**Crystals that contain niobium: mean nearest-neighbour distance, density and formation energy**

For 7 crystals that contain niobium we computed the mean nearest-neighbour distance, density and formation energy at the PBE level in VASP 6.6.1. The results are given in the following table. The mean atomic mass column is derived from the formula alone and is not part of the computed results.

```
crystal,structure,mean nearest-neighbour distance (Å),density (g/cm³),mean atomic mass (u),formation energy (eV/atom)
HfNbSi2O8,I-4m2,1.7209,5.78,38,-2.8455
CaNb2Pb3O9,P-3m1,2.1222,7.19,66,-2.1532
TiNb3N4,R-3m,2.1797,7.57,48,-1.1871
NbO4,P4/mcc,1.6239,4.82,31,-1.0996
NbN,P6_3/mmc,2.2160,8.15,53,-0.9851
Nb8C5,R-3m,2.1869,7.67,62,-0.5879
NbAl3Cu3Mo,Pm,2.6452,6.57,58,-0.0355
```

The formation energy and the mean nearest-neighbour distance mostly move together here. A crystal with a higher formation energy usually also has a larger mean nearest-neighbour distance. One exception is NbO4 compared with CaNb2Pb3O9: NbO4 has the higher formation energy of the two (−1.0996 eV/atom against −2.1532 eV/atom), yet its mean nearest-neighbour distance is smaller (1.6239 Å against 2.1222 Å). The mean nearest-neighbour distance is largest for NbAl3Cu3Mo (2.6452 Å) and smallest for NbO4 (1.6239 Å).